For 12 crystals of two elements, the bulk modulus, density and minimum direct gap were calculated with optB88-vdW in CP2K 2026.2. The results follow.

```
crystal,structure,bulk modulus (GPa),density (g/cm³),minimum direct gap (eV)
SiO2,CdI2 type,103.9,3.593,6.0
BP,wurtzite,158.9,2.933,2.9
TiCl4,P2/c,17.2,2.585,2.3
Ge3N4,Fd-3m,195.1,6.237,1.7
AuCl,P4_2/ncm,20.4,7.687,1.6
WSe2,P6_3/mmc,47.4,8.873,1.4
AlSb,zinc blende,48.5,4.072,1.4
AuI,P4_2/ncm,17.5,8.114,1.3
MoSe2,P6_3/mmc,46.1,6.497,1.3
SiGe,Pmm2,71.7,3.785,0.9
RuSe2,Pa-3,133.3,7.754,0.5
InSe,P6_3/mmc,25.8,5.189,0.2
```

The bulk modulus and the minimum direct gap show no evident connection here. At the two ends of the range in bulk modulus stand Ge3N4, with 195.1 GPa, and TiCl4, with 17.2 GPa.